Each row of the table is one of 20 films that contain oxygen, and the columns give the minimum direct gap, surface energy, ionisation energy and electron affinity. All values come from calculations with PBE, run in GPAW.

```
crystal	crystal structure	film	minimum direct gap (eV)	surface energy (J/m²)	ionisation energy (eV)	electron affinity (eV)
TeO3(100)	Pnma	5.3 Å	0.7	1.1	8.28	7.6
ZrSiO4(110)	I4_1/amd	7.1 Å	4.2	1.1	7.75	3.7
ZrHf3O8(010)	Cmmm	6.9 Å	3.8	0.8	7.46	3.7
MgV2O6(010)	C2/m	3.5 Å	2.5	0.3	7.35	4.9
ZrHfO4(100)	P2_1	15.3 Å	3.5	1.5	7.23	3.7
ZrHfTi2O8(100)	I-4m2	6.8 Å	3.2	0.7	7.15	4.0
Li2NbBiO6(11-20)	R-3	10.5 Å	0.8	0.9	7.08	6.4
MgGeO3(100)	C2/m	11.6 Å	1.6	0.7	6.86	5.3
YTaO4(100)	P2_1	15.5 Å	3.0	1.0	6.75	3.7
SiO2(100)	P2_1	13.1 Å	1.6	1.7	6.54	5.0
Ti2N2O(010)	Cc	10.3 Å	1.7	1.1	6.29	4.6
In2O3(010)	Pbcn	5.6 Å	0.6	1.3	6.25	5.7
LiTaO3(11-20)	R3c	5.2 Å	3.7	1.0	6.24	2.5
TaNbO5(010)	P2_1/m	9.6 Å	2.1	0.7	6.21	4.1
ZrTiO4(001)	P2/c	10.3 Å	2.3	1.0	6.18	3.8
HfSnO4(001)	P2/c	5.3 Å	2.0	1.2	5.93	3.9
TeO2(010)	P2_12_12_1	7.7 Å	3.1	0.3	5.87	2.8
Li2CO3(001)	C2/c	5.8 Å	5.4	0.3	5.73	0.5
Bi2SeO2(101)	I4/mmm	3.7 Å	1.9	0.3	5.15	3.5
Cs3ClO(010)	Pnma	4.5 Å	1.1	0.1	2.20	1.1
```

Of all crystals in the table, Li2CO3(001) has the largest minimum direct gap (5.4 eV) and In2O3(010) the smallest (0.6 eV). In most cases, a crystal whose minimum direct gap is larger has an electron affinity that is smaller, although there are exceptions. Not every pair follows the trend. ZrHfTi2O8(100), whose minimum direct gap is larger than that of Cs3ClO(010) (3.2 eV versus 1.1 eV), has an electron affinity of 4.0 eV, which is larger than the 1.1 eV found for Cs3ClO(010).